For 8 crystals of four elements, the net spin moments per atom were calculated with r2SCAN+rVV10, using VASP 6.6.1. The values are collected below. Structural relaxation was done first, with rev-vdW-DF2, and the calculations here were run on the resulting structures. Mean atomic masses are given for comparison. They follow from the formula and are not an output of the calculations.

| crystal | net moment per atom (μB) | mean atomic mass (u) |
|---|---|---|
| Mn2As2CO2 (C2/m) | 0.00 | 43 |
| CdCu2PbO4 (P4mm) | 0.03 | 64 |
| VMo3Te7S (P3m1) | 0.08 | 105 |
| ZrVSnS6 (P3m1) | 0.11 | 50 |
| NiSnP2Se6 (C2) | 0.20 | 71 |
| CrFeBr3Cl3 (R3) | 0.25 | 57 |
| AlFeBi2O6 (Pmm2) | 0.50 | 60 |
| Mn2As3P2Cl3 (P31m) | 0.89 | 50 |

In this table the mean atomic mass and the net spin moment per atom show no clear relation. The net spin moment per atom is largest for Mn2As3P2Cl3 (0.89 μB) and smallest for Mn2As2CO2 (0.00 μB). Some of these crystals exist only on paper. Calculations like these do not show which of them can be made.